### Calculated formation energy, volume per atom and density for crystals of space group I-4m2

Here we have 13 crystals of space group I-4m2, and the table gives their formation energy, volume per atom and density as we calculate them with MACE-MPA-0 in MACE 0.3.16.

| crystal | formation energy (eV/atom) | volume per atom (Å³) | density (g/cm³) |
|---|---|---|---|
| SnPb | 0.095 | 30.77 | 8.8 |
| LaGdGe2Sn2 | -0.506 | 26.53 | 7.1 |
| Ga3SbAs2 | -0.265 | 25.68 | 5.2 |
| Si4Pb | 0.243 | 24.04 | 4.4 |
| KNaHCl | -1.046 | 24.03 | 1.7 |
| Al2GaAs2P | -0.480 | 22.53 | 3.7 |
| Si9Sn | 0.057 | 21.79 | 2.8 |
| SmGa3Ag | -0.471 | 19.90 | 7.8 |
| La3Ta2N3O4 | -2.432 | 14.23 | 8.6 |
| Sr4MgTi3O10 | -2.915 | 13.71 | 4.6 |
| ScNbO4 | -3.159 | 13.69 | 4.1 |
| TiCu2PbO4 | -1.383 | 13.22 | 7.0 |
| Mg2BiSbN4 | 0.013 | 13.00 | 7.0 |

SnPb has the highest density in the table, 8.8 g/cm³, and KNaHCl has the lowest, 1.7 g/cm³. In this table, formation energy and density don't track each other in any clear way. Compare Al2GaAs2P and SmGa3Ag. Their formation energy is nearly equal (-0.480 eV/atom and -0.471 eV/atom), while their density is clearly apart (3.7 g/cm³ and 7.8 g/cm³).